What follows is a table of maximum atomic spin moment and maximum gap near the Fermi level for 9 point defects in crystals that contain bromine, computed with PBEsol in VASP 6.6.1.

\begin{tabular}{lrrrr}
\hline
crystal & crystal structure & defect & max. spin moment of an atom (μB) & max. gap near the Fermi level (eV) \\
\hline
Ba2BrClF2 & P4mm & H interstitial, cell of 25 atoms & 0.3 & 1.525 \\
PaBr4 & I4\_1/amd & Pa vacancy, cell of 29 atoms & 0.6 & 1.250 \\
CsRbIBr & P4/mmm & 12.5\% Te & 0.4 & 2.924 \\
Mg4AsBr3Cl2 & P-62m & S-doped, cell of 30 atoms & 0.3 & 1.109 \\
SrLi4Se2Br2 & P4/mmm & Sb-doped, cell of 36 atoms & 0.3 & 0.858 \\
KZn2BBr2O3 & R32 & As-doped, cell of 36 atoms & 0.3 & 1.845 \\
Mg2VBr6 & P-31m & 16.7\% Se & 2.0 & 0.463 \\
LaBr3 & P6\_3/m & 16.7\% O & 0.3 & 2.438 \\
InBiBr6 & – & Bi vacancy, sheet, cell of 31 atoms & 0.4 & 1.877 \\
\hline
\end{tabular}

The maximum atomic spin moment does not follow the maximum gap near the Fermi level in any obvious way in this set. CsRbIBr with 12.5% Te has the largest maximum gap near the Fermi level in the table, at 2.924 eV. The smallest maximum gap near the Fermi level belongs to Mg2VBr6 with 16.7% Se, at 0.463 eV.